For 10 crystals that contain yttrium, the minimum direct gap and effective electron mass were calculated with SCAN in VASP. The results are given below.

```
crystal           minimum direct gap (eV)  electron mass (mₑ)
YAl3In4N8 (Cm)                       1.31               0.175
Y2CdS4 (spinel)                      1.55               0.259
Y3Al3Ga2N8 (Pm)                      2.30               0.264
YAlIn2O6 (R3)                        3.03               0.324
YAl3O6 (R3)                          5.88               0.469
LuYO3 (R-3c)                         3.64               0.481
LaYMgO4 (I4mm)                       3.31               0.539
YScGa2N4 (I-4)                       3.10               0.544
YSc2AlO6 (P-6m2)                     3.92               0.625
La2YScO6 (P3m1)                      4.10               1.296
```

- Of the crystals in the table, La2YScO6 has the largest effective electron mass, at 1.296 mₑ, and YAl3In4N8 has the smallest effective electron mass, at 0.175 mₑ.
- Ranked by minimum direct gap, the crystals largely follow the same ranking in effective electron mass, but the match is not exact.
- Compare YAl3O6 and YScGa2N4: the minimum direct gap is 5.88 eV for YAl3O6 and 3.10 eV for YScGa2N4, so YAl3O6 has the larger minimum direct gap. Its effective electron mass is nevertheless smaller, at 0.469 mₑ against 0.544 mₑ.